Calculated Young's modulus, elastic constant C44, minimum direct gap and elastic constant C12 for crystals of three elements

For 16 crystals of three elements, Young's modulus, elastic constant C44, minimum direct gap and elastic constant C12 were calculated with LDA using the unnamed code. The results are tabulated below.

```
crystal  structure  Young's modulus (GPa)  C44 (GPa)  minimum direct gap (eV)  C12 (GPa)
CaSiF6       Fm-3m                  80.83       10.7                     7.44         15
YAl3O6          R3                 287.29      105.8                     5.20        170
ScPO4          I-4                  46.09       22.3                     5.15         79
ScAlO3    P6_3/mmc                 282.03      142.6                     4.63        162
AlInO3         R3c                 273.37      100.1                     2.60        167
Li8SnO6     P6_3cm                 116.40       56.2                     2.52         64
Al2AsP        P3m1                 112.34       38.8                     2.06         53
CaZnO2        P3m1                  64.24       19.5                     1.71         91
TeSO6          R-3                 337.51      226.8                     1.69         −8
AgNO3         R-3c                  32.08       15.2                     1.52         69
BiPS4          I-4                  25.15       12.3                     1.19         44
ScInN2        P3m1                  74.34       69.0                     1.16        149
Ga2AsP         R3m                 125.94       44.8                     1.03         49
Sc2SeO2      I-4m2                  81.60       14.9                     0.80        151
Ag2BrCl       R-3m                  30.25       16.9                     0.44         58
GaInN2        P3m1                 193.32       60.4                     0.35        115
```

The elastic constant C44 and the Young's modulus largely follow each other: a higher elastic constant C44 usually comes with a higher Young's modulus. Against this tendency, ScPO4 has a higher elastic constant C44 than Sc2SeO2 (22.3 GPa against 14.9 GPa) and still a lower Young's modulus (46.09 GPa against 81.60 GPa). Of the crystals listed, TeSO6 has the highest elastic constant C44 (226.8 GPa) and CaSiF6 the lowest elastic constant C44 (10.7 GPa).